Calculations with PBE in CP2K gave mean nearest-neighbour distance and density for 10 crystals that contain lead. The table collects the results. No calculation enters the mean atomic mass. It is fixed by the composition.

```
crystal              mean nearest-neighbour distance (Å)  density (g/cm³)  mean atomic mass (u)
KNaPbP2 (P-4m2)                                     2.89            3.328                 66.25
Si2Ge3Pb (Imm2)                                     2.48            5.268                 80.21
Ge2PbSe3 (P-3m1)                                    2.90            6.475                 98.23
SnPb5Se2S4 (C2/m)                                   3.00            7.184                120.07
Li2Nb2PbO7 (I4/mmm)                                 2.06            5.812                 43.24
PbSb (rock salt)                                    3.20            8.346                164.48
Ca4Cu2PbBi (R-3m)                                   3.17            5.448                 87.95
CdPbTe2 (R-3m)                                      3.14            7.395                143.70
SiGe2Pb (P3m1)                                      2.53            5.715                 95.14
Ge6SnPb5 (P-4m2)                                    2.77            6.655                132.54
```

Of the crystals in the table, PbSb has the largest mean nearest-neighbour distance, at 3.20 Å. The smallest mean nearest-neighbour distance belongs to Li2Nb2PbO7, at 2.06 Å. Where the mean nearest-neighbour distance is larger, the mean atomic mass is usually higher too. Compare Ca4Cu2PbBi with Ge6SnPb5. The mean nearest-neighbour distance of Ca4Cu2PbBi is larger: 3.17 Å against 2.77 Å. The mean atomic mass of Ca4Cu2PbBi is lower: 87.95 u against 132.54 u. For Ca4Cu2PbBi the mean nearest-neighbour distance is 3.17 Å, close to the 3.14 Å of CdPbTe2. The mean atomic mass of Ca4Cu2PbBi, 87.95 u, differs clearly from the 143.70 u of CdPbTe2.